Calculated density, mean nearest-neighbour distance and shear modulus of crystals that contain aluminium

This table collects calculated density, mean nearest-neighbour distance and shear modulus for 9 crystals that contain aluminium. The calculations were carried out in UPET 0.3.1 with PET-OMat-S+D3(BJ).

| crystal | density (g/cm³) | mean nearest-neighbour distance (Å) | shear modulus (GPa) |
|---|---|---|---|
| Al4Sb2AsP (P-42m) | 3.8 | 2.4788 | 34.24 |
| Al7InSb4As2P2 (Cm) | 4.1 | 2.4813 | 31.99 |
| Al4Sb3As (P-43m) | 4.1 | 2.5609 | 30.26 |
| Al2Ga4As3P3 (P3m1) | 4.2 | 2.3961 | 42.68 |
| Al3Ga3Sb2As4 (Cm) | 4.7 | 2.4865 | 35.95 |
| Y4AlGaN6 (R3) | 4.9 | 2.0501 | 36.43 |
| Y3Al3InSbN8 (Pm) | 5.2 | 1.9839 | 50.14 |
| AlGaIn3Sb5 (Cm) | 5.4 | 2.7108 | 21.27 |
| Sc2AlIn2N5 (Cm) | 6.2 | 2.1736 | 118.75 |

On the whole, crystals with a higher shear modulus have a smaller mean nearest-neighbour distance, although the pattern is not perfect. Al2Ga4As3P3 goes against this. Its shear modulus is higher than that of Y4AlGaN6 (42.68 GPa against 36.43 GPa), yet its mean nearest-neighbour distance is larger (2.3961 Å against 2.0501 Å).